The values in this table were calculated, not taken from elsewhere: effective hole mass and band gap for 13 crystals that contain yttrium, from LDA runs in FLEUR MaX-R8.1. All structures had been relaxed with PBEsol first, and the calculations here were done on those.

| crystal | structure | hole mass (mₑ) | band gap (eV) |
|---|---|---|---|
| Y4TeSeO4 | Cmmm | 0.5 | 1.54 |
| YAlInN3 | P3m1 | 0.7 | 1.49 |
| LuYO3 | P2_1/m | 0.9 | 4.08 |
| YInN2 | R-3m | 0.4 | 1.11 |
| LaYBr6 | P-6 | 0.8 | 3.03 |
| YSc2Ga2N5 | R3m | 0.7 | 0.75 |
| YAlGa2N4 | Pm | 1.7 | 1.31 |
| LaYS3 | P3m1 | 0.4 | 1.99 |
| YGaN2 | P-4m2 | 1.4 | 0.37 |
| Y2ScGaN4 | R-3m | 0.6 | 0.48 |
| YTaO4 | Cmmm | 2.3 | 2.66 |
| Y2ScInN4 | R3m | 0.4 | 0.76 |
| LaYBr3Cl3 | P-6 | 0.9 | 3.33 |

The smallest band gap belonged to YGaN2 (0.37 eV) and the largest band gap to LuYO3 (4.08 eV). The band gap did not follow the effective hole mass in any clear way here. Averaged over the 7 crystals that contain nitrogen, the band gap was 0.90 eV. For the others the mean was 2.77 eV.

Some of these crystals exist only on paper, and calculations like these did not tell whether all of them can be made.